# Computed density of states near the Fermi level and work function of films with (110) faces

Listed here are 8 films with (110) faces with their density of states near the Fermi level and work function. These are calculated values, obtained with r2SCAN in VASP, not measurements. All structures were first relaxed with PBE. Only then were the listed properties calculated, with a different method.

```
crystal       crystal structure    film  DOS within 0.2 eV of the Fermi level (states/eV per atom)  work function (eV)
NiPtRu2(110)               P4mm   5.7 Å                                                       1.18                 5.0
AuPd(110)                P4/nmm   8.1 Å                                                       0.95                 5.2
NiMoSi(110)        half-Heusler   9.9 Å                                                       0.76                 4.9
Ni3Sn4(110)                C2/m  11.6 Å                                                       0.60                 4.5
WSiGe(110)                 I4mm  11.6 Å                                                       0.57                 4.3
Zr2TiN3(110)             I4/mmm   6.8 Å                                                       0.38                 2.3
Mg2ZnPd(110)            Heusler  11.4 Å                                                       0.37                 4.1
Zr2HfN3(110)             I4/mmm   6.9 Å                                                       0.33                 2.0
```

- Among these crystals the work function is largest for AuPd(110) and smallest for Zr2HfN3(110), with values of 5.2 eV and 2.0 eV.
- As a rule, crystals with a higher density of states near the Fermi level also have a larger work function, though the tendency is not strict.
- One exception is NiPtRu2(110). Its density of states near the Fermi level is higher than that of AuPd(110) (1.18 states/eV per atom against 0.95 states/eV per atom), yet its work function is smaller (5.0 eV against 5.2 eV).